**Data on films with (10-10) faces: maximum atomic spin moment and density of states near the Fermi level**

The values in this table are calculated maximum atomic spin moment and density of states near the Fermi level for 9 films with (10-10) faces, obtained with LDA as implemented in VASP 6.6.1.

| crystal | crystal structure | film | max. spin moment of an atom (μB) | DOS within 0.2 eV of the Fermi level (states/eV per atom) |
|---|---|---|---|---|
| LiFeS2(10-10) | P-3m1 | 11.6 Å | 0.8 | 0.5 |
| MnNiS2(10-10) | R-3m | 3.8 Å | 2.2 | 0.7 |
| NbMnGe(10-10) | P-62m | 5.5 Å | 2.1 | 0.9 |
| CoPd(10-10) | P-3m1 | 9.1 Å | 1.8 | 1.1 |
| CoRu3(10-10) | – | 9 Å, Co at the surface | 1.0 | 1.3 |
| TiFe2(10-10) | P6_3/mmc | 11.9 Å | 1.8 | 1.4 |
| NiPt(10-10) | R-3m | 4.6 Å | 0.8 | 1.9 |
| NiPd(10-10) | – | 9 Å, Ni at the surface | 0.8 | 1.9 |
| SmTe(10-10) | NiAs type | 7.6 Å | 5.6 | 5.2 |

Within this table, the maximum atomic spin moment does not follow the density of states near the Fermi level in any clear way.